**A table of crystals of space group Pm-3n: volume per atom and formation energy**

Here are 8 crystals of space group Pm-3n, each with its volume per atom and formation energy as calculated using PET-OMat-S in UPET.

```json
[
  {"crystal": "Ti3Sb", "volume per atom (Å³)": 17.8, "formation energy (eV/atom)": -0.383},
  {"crystal": "Nb3Sn", "volume per atom (Å³)": 18.9, "formation energy (eV/atom)": -0.176},
  {"crystal": "Fe3Si", "volume per atom (Å³)": 11.4, "formation energy (eV/atom)": -0.277},
  {"crystal": "Ta3Sn", "volume per atom (Å³)": 18.8, "formation energy (eV/atom)": -0.038},
  {"crystal": "Cr3Ga", "volume per atom (Å³)": 12.1, "formation energy (eV/atom)": 0.016},
  {"crystal": "Nb3Ga", "volume per atom (Å³)": 17.5, "formation energy (eV/atom)": -0.171},
  {"crystal": "OsRe3", "volume per atom (Å³)": 15.1, "formation energy (eV/atom)": 0.219},
  {"crystal": "Nb3Pb", "volume per atom (Å³)": 19.5, "formation energy (eV/atom)": 0.106}
]
```

In this table, the formation energy does not rise or fall in any consistent way with the volume per atom. Of all the crystals here, Nb3Pb has the largest volume per atom, at 19.5 Å³, and Fe3Si the smallest volume per atom, at 11.4 Å³.